I calculated the Fermi velocity and density of states near the Fermi level of 8 crystals of space group P6/mmm with PBE, using FLEUR, and the values are collected below. The calculations start from structures previously relaxed with LDA. Only the mean atomic mass is not a calculated quantity here, since it follows from the formula.

```
crystal	mean atomic mass (u)	mean Fermi velocity (×10⁵ m/s)	DOS within 0.2 eV of the Fermi level (states/eV per atom)
Ti	48	2.5	0.919
CaGe2	62	7.9	0.382
SrGe2	78	7.0	0.424
YGe2	78	7.1	0.460
Zr	91	3.5	0.946
LaGe2	95	5.2	0.710
Hf	178	3.8	0.766
Ta	181	4.5	1.024
```

Most crystals with a higher Fermi velocity have a lower density of states near the Fermi level. An exception to this tendency: Ta has a Fermi velocity of 4.5 ×10⁵ m/s, above the 2.5 ×10⁵ m/s of Ti, but its density of states near the Fermi level (1.024 states/eV per atom) is higher than that of Ti (0.919 states/eV per atom). Averaged over the 4 crystals that contain germanium, the density of states near the Fermi level is 0.494 states/eV per atom, against 0.914 states/eV per atom for the rest.